A table of density of states near the Fermi level, net spin moment per atom, mean nearest-neighbour distance and work function for films with (100) faces

The values in the table below are the density of states near the Fermi level, net spin moment per atom, mean nearest-neighbour distance and work function of 8 films with (100) faces, calculated with PBE using Quantum ESPRESSO.

\begin{tabular}{lrrrrrr}
\hline
crystal & crystal structure & film & DOS within 0.2 eV of the Fermi level (states/eV per atom) & net moment per atom (μB) & mean nearest-neighbour distance (Å) & work function (eV) \\
\hline
MnCoAs2(100) & Pmn2\_1 & 3.4 Å & 0.748 & 0.6 & 2.36 & 4.8 \\
Fe3Co2Pd(100) & Cmmm & 6.0 Å & 0.846 & 2.2 & 2.47 & 4.7 \\
CoNi3Pt2(100) & – & 13 Å, Pt at the surface & 1.393 & 0.8 & 2.54 & 5.2 \\
CrCuF4(100) & Cmmm & 6.8 Å & 0.639 & 0.7 & 1.96 & 5.7 \\
CoNi3PdPt(100) & – & 13 Å, Pd at the surface & 1.389 & 0.8 & 2.52 & 4.9 \\
MnO2(100) & rutile & 11.1 Å & 0.244 & 1.0 & 1.86 & 6.9 \\
Ni3Pt2(100) & – & 8 Å, Pt at the surface & 1.659 & 0.6 & 2.56 & 5.2 \\
CaMnSi(100) & P4/nmm & 3.9 Å & 0.850 & 1.1 & 2.56 & 2.7 \\
\hline
\end{tabular}

The density of states near the Fermi level follows the mean nearest-neighbour distance fairly well, in the sense that crystals whose mean nearest-neighbour distance is larger mostly have a higher density of states near the Fermi level too. An example that does not follow the pattern is CaMnSi(100), whose mean nearest-neighbour distance of 2.56 Å exceeds the 2.54 Å of CoNi3Pt2(100), while the density of states near the Fermi level of CaMnSi(100) (0.850 states/eV per atom) is lower than that of CoNi3Pt2(100) (1.393 states/eV per atom).